Calculations with PBEsol+SOC in VASP have now been completed for 13 crystals that contain aluminium, and the table presents the resulting densities of states near the Fermi level. Prior to these calculations, the crystal structures had been relaxed with r2SCAN. The column for mean atomic mass requires no calculation, since it is determined by the formula.

| crystal | mean atomic mass (u) | DOS within 0.2 eV of the Fermi level (states/eV per atom) |
|---|---|---|
| Al2CuIr (Heusler) | 77.43 | 0.37 |
| NbAlCuRh (P4mm) | 71.59 | 0.64 |
| AlFeAu2O4 (R-3m) | 67.60 | 0.62 |
| Al5W (R32) | 53.12 | 0.26 |
| TaAl5 (R32) | 52.64 | 0.22 |
| TiAl6W (Cmmm) | 49.20 | 0.24 |
| Al3Cu4 (I4/mmm) | 47.88 | 0.20 |
| AlFe5Si4 (P4/mmm) | 41.85 | 0.35 |
| Cr5AlSi4 (P4/mmm) | 39.93 | 0.95 |
| Al5Mo (R32) | 38.48 | 0.26 |
| TiNbAl6 (Cmmm) | 37.83 | 0.32 |
| Ti2AlN (R3m) | 34.18 | 0.47 |
| AlMoO4 (Cmmm) | 31.15 | 0.24 |

The data do not show any evident connection between the density of states near the Fermi level and the mean atomic mass. Of the crystals in the table, Cr5AlSi4 has the highest density of states near the Fermi level, at 0.95 states/eV per atom, and Al3Cu4 the lowest, at 0.20 states/eV per atom.